Below are the mean nearest-neighbour distance and density of 6 crystals of space group P6/mmm that contain carbon. The calculations used PBE as implemented in VASP. The column for mean atomic mass comes from the formula, not from the calculations.

```
crystal,mean atomic mass (u),mean nearest-neighbour distance (Å),density (g/cm³)
LaRu3C2,77.7,2.2942,9.90
LaZn3C2,59.8,2.4192,7.08
YZn3C2,51.5,2.3796,6.48
ScZn3C2,44.2,2.3356,5.86
YC2,37.6,2.0937,5.80
TiC2,24.0,1.8519,5.00
```

The density ranges from 5.00 g/cm³ for TiC2 to 9.90 g/cm³ for LaRu3C2. The mean atomic mass and the density put the crystals in identical order.

Volumes calculated with PBE are usually a little larger than measured ones. The densities are therefore slightly too low.